I computed the formation energy and band gap of 10 crystals of space group Imm2 at the PBEsol level with ABINIT 10.8.3, and the table below summarizes the values. Unlike the other columns, the mean atomic mass was not calculated but obtained from the formula.

| crystal | formation energy (eV/atom) | band gap (eV) | mean atomic mass (u) |
|---|---|---|---|
| Ga4InSb3P2 | −0.157 | 0.000 | 82.09 |
| TaVN2 | −1.375 | 0.000 | 64.98 |
| In3P2N | −0.064 | 0.000 | 70.07 |
| Al3P2N | −0.732 | 0.218 | 26.15 |
| In2BAsP2 | −0.063 | 0.227 | 62.89 |
| Ga3P2N | −0.352 | 0.282 | 47.52 |
| Si9Ge | 0.003 | 0.406 | 32.54 |
| GaIn2AsP2 | −0.249 | 0.490 | 72.71 |
| B3P2N | −0.433 | 0.566 | 18.06 |
| Sc2GaIn2N5 | −0.749 | 1.071 | 45.93 |

The formation energy ranges from −1.375 eV/atom for TaVN2 to 0.003 eV/atom for Si9Ge. I could not identify a clear trend linking the formation energies to the mean atomic masses in this set. Of the crystals in the table, 6 contain nitrogen. Their mean formation energy is −0.617 eV/atom, while that of the others is −0.117 eV/atom.